Minimum optical phonon frequency, maximum zone-centre phonon frequency without LO shift and band gap for a set of crystals that contain tin

Calculated with LDA in VASP 6.6.1, the minimum optical phonon frequency, maximum zone-centre phonon frequency without LO shift and band gap of 11 crystals that contain tin are summarized in the following table.

| crystal | min. optical phonon at Γ (cm⁻¹) | max. phonon at Γ, no LO shift (cm⁻¹) | band gap (eV) |
|---|---|---|---|
| Hf2SiSnO8 (I-4m2) | 58.50 | 963.29 | 3.58 |
| CaHf2SnO6 (Amm2) | -89.91 | 821.17 | 3.23 |
| Hf2SnPbO6 (Amm2) | -102.93 | 774.33 | 2.22 |
| GeSnO3 (Amm2) | -222.49 | 727.38 | 1.44 |
| SiSnC2 (P3m1) | 83.32 | 852.11 | 0.97 |
| Mg2ZrSnO6 (P4/mmm) | -309.53 | 902.36 | 0.91 |
| Si2Ge3Sn (Imm2) | 62.53 | 402.99 | 0.18 |
| CoNiSn2 (P4/mmm) | 69.80 | 193.64 | 0.00 |
| SnPbSeS (P4/mmm) | -94.21 | 118.02 | 0.00 |
| GeSn (wurtzite) | 33.84 | 238.28 | 0.00 |
| Ni2PdSn (Heusler) | 162.01 | 228.77 | 0.00 |

Crystals with a larger band gap tend to have a higher maximum zone-centre phonon frequency without LO shift as well. Exceptions do occur. Hf2SnPbO6 has a larger band gap than Mg2ZrSnO6 (2.22 eV against 0.91 eV), yet its maximum zone-centre phonon frequency without LO shift is lower (774.33 cm⁻¹ against 902.36 cm⁻¹). Imaginary frequencies appear in the table as negative values. Their presence shows that the structure is dynamically unstable in the form considered.